For 16 films that contain aluminium, the ionisation energy, minimum direct gap and electron affinity were calculated with SCAN using VASP 6.6.1, and the results are collected in the table. All structures used here had first been relaxed with PBEsol.

| crystal | crystal structure | film | ionisation energy (eV) | minimum direct gap (eV) | electron affinity (eV) |
|---|---|---|---|---|---|
| ScAl5SeC3S2(10-10) | – | 10 Å, Sc at the surface | 3.456 | 1.9 | 1.65 |
| ScAlN2(110) | P4/mmm | 4.3 Å | 3.623 | 1.4 | 2.22 |
| Sc3Al2N5(001) | Immm | 22.8 Å | 3.183 | 0.9 | 2.27 |
| Sc4AlN5(110) | C2/m | 8.8 Å | 3.325 | 1.0 | 2.32 |
| AlN(10-10) | wurtzite | 10.8 Å | 5.883 | 3.2 | 2.80 |
| Al4C3(11-20) | R-3m | 8.3 Å | 4.924 | 1.4 | 3.77 |
| AlAs(10-10) | wurtzite | 10.4 Å | 5.602 | 2.0 | 3.77 |
| AlSb(110) | zinc blende | 4.4 Å | 5.330 | 1.8 | 3.78 |
| Al2Ga3Sb4As(010) | Cm | 4.3 Å | 5.148 | 1.5 | 3.80 |
| AlGaInSb3(11-20) | P3m1 | 8.9 Å | 4.808 | 1.2 | 3.99 |
| GaAlSb2(11-20) | R3m | 8.7 Å | 4.851 | 1.1 | 4.11 |
| Al2GaInP4(11-20) | P3m1 | 5.9 Å | 5.888 | 1.4 | 4.50 |
| Al4AsP3(010) | Cm | 9.8 Å | 5.891 | 1.4 | 4.68 |
| AlGa3AsP3(11-20) | R3m | 5.8 Å | 5.584 | 0.7 | 5.05 |
| Al2Ga2InP5(100) | Imm2 | 5.9 Å | 5.435 | 0.9 | 5.06 |
| AlCoO3(10-11) | R-3 | 7.9 Å | 6.460 | 1.1 | 5.52 |

A larger electron affinity tended to go with a higher ionisation energy in this set. Comparing GaAlSb2(11-20) with AlN(10-10) went against the tendency: the electron affinity of GaAlSb2(11-20) was larger (4.11 eV against 2.80 eV), yet its ionisation energy was lower (4.851 eV against 5.883 eV). Likewise, AlAs(10-10) had an ionisation energy of 5.602 eV while AlGaInSb3(11-20) had one of 4.808 eV, which was lower, even though AlGaInSb3(11-20) had the larger electron affinity (3.99 eV against 3.77 eV). The electron affinity ranged from 1.65 eV for ScAl5SeC3S2(10-10) to 5.52 eV for AlCoO3(10-11), so these two crystals had the smallest and the largest electron affinity in the set. Splitting the table gave a mean electron affinity of 2.12 eV for the 4 crystals that contain scandium and of 4.24 eV for the rest.